For 12 crystals of space group Pmm2, density, band gap and volume per atom were computed. The method was PBEsol+D3(BJ), and the program was GPAW. The table shows the results. Unlike the other values, the mean atomic mass is fixed by the formula.

| crystal | density (g/cm³) | band gap (eV) | mean atomic mass (u) | volume per atom (Å³) |
|---|---|---|---|---|
| K2Ga2TeSO2 | 3.8 | 0.0 | 51 | 22.188 |
| Zn2Cd4Te5Se | 6.1 | 0.8 | 108 | 29.667 |
| BaCaIN | 4.2 | 0.0 | 80 | 31.455 |
| CdHgSeS | 6.8 | 0.0 | 106 | 25.991 |
| ZnCdSeS | 5.3 | 1.0 | 72 | 22.694 |
| AlInSbP | 4.7 | 0.4 | 74 | 26.084 |
| Ga2In2SbAs2P | 5.5 | 0.0 | 84 | 25.368 |
| BaCaAsI | 3.5 | 0.6 | 95 | 44.501 |
| GaInSbAs | 5.8 | 0.0 | 95 | 27.443 |
| Mg2Cd4Te5Se | 5.3 | 1.2 | 101 | 31.459 |
| Al4SbAs2P | 3.7 | 0.6 | 51 | 23.054 |
| KGaSO | 3.3 | 0.0 | 39 | 19.968 |

Where the volume per atom is larger, the mean atomic mass is mostly higher too. BaCaIN does not follow this. Its volume per atom is larger than that of CdHgSeS, 31.455 Å³ against 25.991 Å³. Yet its mean atomic mass is lower: 80 u against 106 u. The volume per atom is largest for BaCaAsI (44.501 Å³) and smallest for KGaSO (19.968 Å³). CdHgSeS and AlInSbP almost match in volume per atom (25.991 Å³, 26.084 Å³). In mean atomic mass they differ clearly (106 u, 74 u).